**Ionisation energy and electron affinity of films with (11-20) faces that contain oxygen**

The values in the following table are ionisation energy and electron affinity for 12 films with (11-20) faces that contain oxygen, all computed with PBE in SIESTA. The structures used here come from earlier relaxations with PBEsol.

| crystal | crystal structure | film | ionisation energy (eV) | electron affinity (eV) |
|---|---|---|---|---|
| CdAs2O6(11-20) | P-31m | 4.9 Å | 7.436 | 5.1 |
| SrMoSnO6(11-20) | P312 | 10.7 Å | 6.724 | 5.2 |
| AlInO3(11-20) | R3c | 7.7 Å | 6.542 | 4.7 |
| NaNbO3(11-20) | R3c | 11.0 Å | 6.256 | 3.8 |
| MgGaInO4(11-20) | R3m | 8.4 Å | 5.834 | 4.0 |
| ScGaHgO4(11-20) | R3m | 8.3 Å | 5.737 | 4.1 |
| MgScGaO4(11-20) | R3m | 6.6 Å | 5.707 | 2.4 |
| AlAuO2(11-20) | R-3m | 5.8 Å | 4.686 | 3.9 |
| LaYO3(11-20) | P-3m1 | 3.8 Å | 4.112 | 0.9 |
| CuScO2(11-20) | P6_3/mmc | 8.0 Å | 4.015 | 1.8 |
| MgNiO2(11-20) | R-3m | 4.5 Å | 3.598 | 3.6 |
| SrZrO2(11-20) | R3m | 5.4 Å | 1.756 | 1.7 |

Of all entries, SrMoSnO6(11-20) shows the largest electron affinity (5.2 eV) and LaYO3(11-20) the smallest (0.9 eV). In most pairs of crystals, the one with the higher ionisation energy also has the larger electron affinity. For NaNbO3(11-20) and ScGaHgO4(11-20) the order is different: NaNbO3(11-20) has the higher ionisation energy (6.256 eV versus 5.737 eV), while its electron affinity (3.8 eV) is smaller than that of ScGaHgO4(11-20) (4.1 eV).